Table of point defects in crystals that contain molybdenum: change in volume per atom and distance to the site's neighbours

Calculated change in volume per atom and distance to the site's neighbours are given for 10 point defects in crystals that contain molybdenum. The calculations were done with r2SCAN+D3(BJ) in VASP.

<table>
<tr><th>crystal</th><th>crystal structure</th><th>defect</th><th>change in volume (%)</th><th>mean distance to neighbours (Å)</th></tr>
<tr><td>Mo4Te5Se3</td><td>Pm</td><td>20% P</td><td>-6.306</td><td>2.396</td></tr>
<tr><td>TiMoTe2Se2</td><td>P3m1</td><td>P-doped, cell of 24 atoms</td><td>-1.185</td><td>2.391</td></tr>
<tr><td>WMoSe2S2</td><td>P-6m2</td><td>P-doped, cell of 24 atoms</td><td>-0.777</td><td>2.419</td></tr>
<tr><td>MoTeS</td><td>P6_3mc</td><td>P-doped, cell of 24 atoms</td><td>-0.660</td><td>2.407</td></tr>
<tr><td>TaMo3S8</td><td>P-6m2</td><td>4.17% N</td><td>-0.554</td><td>2.017</td></tr>
<tr><td>Ta3MoSe8</td><td>Cm</td><td>6.25% P</td><td>-0.405</td><td>2.432</td></tr>
<tr><td>MoSe2</td><td>P6_3/mmc</td><td>25% Au</td><td>3.255</td><td>2.773</td></tr>
<tr><td>Mo4Te3S5</td><td>Cm</td><td>25% Sc</td><td>3.475</td><td>2.653</td></tr>
<tr><td>WMoSe4</td><td>Pmmn</td><td>12.5% Bi</td><td>4.094</td><td>2.884</td></tr>
<tr><td>WMoSeS3</td><td>P3m1</td><td>Bi-doped, cell of 24 atoms</td><td>5.470</td><td>2.626</td></tr>
</table>

The change in volume per atom ranges from -6.306 % for Mo4Te5Se3 with 20% P to 5.470 % for Bi-doped WMoSeS3. Crystals with a larger distance to the site's neighbours mostly have a larger change in volume per atom as well. This is a tendency, not a strict rule. Mo4Te5Se3 with 20% P is an exception. Its distance to the site's neighbours is larger than that of TaMo3S8 with 4.17% N (2.396 Å against 2.017 Å). Yet its change in volume per atom, -6.306 %, is smaller than that of TaMo3S8 with 4.17% N, -0.554 %. The distance to the site's neighbours is almost equal for Mo4Te5Se3 with 20% P (2.396 Å) and P-doped MoTeS (2.407 Å). The change in volume per atom, however, is -6.306 % for Mo4Te5Se3 with 20% P and -0.660 % for P-doped MoTeS. Averaged over the 3 crystals that contain tungsten, the change in volume per atom is 2.929 %. Averaged over the others, it is -0.340 %.